For this numerical experiment the change in volume per atom and distance to the site's neighbours of 7 point defects in crystals that contain cadmium were calculated with r2SCAN, using VASP 6.6.1, and the results are collected in the following table.

```json
[
  {"crystal": "CdO", "crystal structure": "zinc blende", "defect": "Ga-doped, cell of 32 atoms", "change in volume (%)": -2.147, "mean distance to neighbours (Å)": 1.8819},
  {"crystal": "Zn2Cd4Se3S3", "crystal structure": "P3m1", "defect": "As-doped, cell of 36 atoms", "change in volume (%)": 0.520, "mean distance to neighbours (Å)": 2.5087},
  {"crystal": "Cd3Hg4Te7", "crystal structure": "R3m", "defect": "4.76% P", "change in volume (%)": -1.798, "mean distance to neighbours (Å)": 2.5121},
  {"crystal": "CdHgS2", "crystal structure": "R3m", "defect": "As-doped, cell of 28 atoms", "change in volume (%)": 0.608, "mean distance to neighbours (Å)": 2.5675},
  {"crystal": "CdSe", "crystal structure": "wurtzite", "defect": "12.5% Nb", "change in volume (%)": 0.528, "mean distance to neighbours (Å)": 2.5825},
  {"crystal": "HgCdTe2", "crystal structure": "P-4m2", "defect": "12.5% In", "change in volume (%)": 0.982, "mean distance to neighbours (Å)": 2.8599},
  {"crystal": "CdHgTeSe", "crystal structure": "Pmm2", "defect": "25% Br", "change in volume (%)": 1.868, "mean distance to neighbours (Å)": 3.0457}
]
```

Within the table, CdHgTeSe with 25% Br has the largest change in volume per atom, at 1.868 %, while Ga-doped CdO has the smallest, at −2.147 %. Crystals with a larger distance to the site's neighbours tend to have a larger change in volume per atom as well, although the trend is not strict.

An exception to the trend appears when Cd3Hg4Te7 with 4.76% P is compared with As-doped Zn2Cd4Se3S3. The distance to the site's neighbours of Cd3Hg4Te7 with 4.76% P, 2.5121 Å, is larger than that of As-doped Zn2Cd4Se3S3, 2.5087 Å, and still its change in volume per atom is smaller, −1.798 % against 0.520 %. The mean change in volume per atom amounts to 0.972 % among the 3 crystals that contain selenium and to −0.589 % among the remaining ones.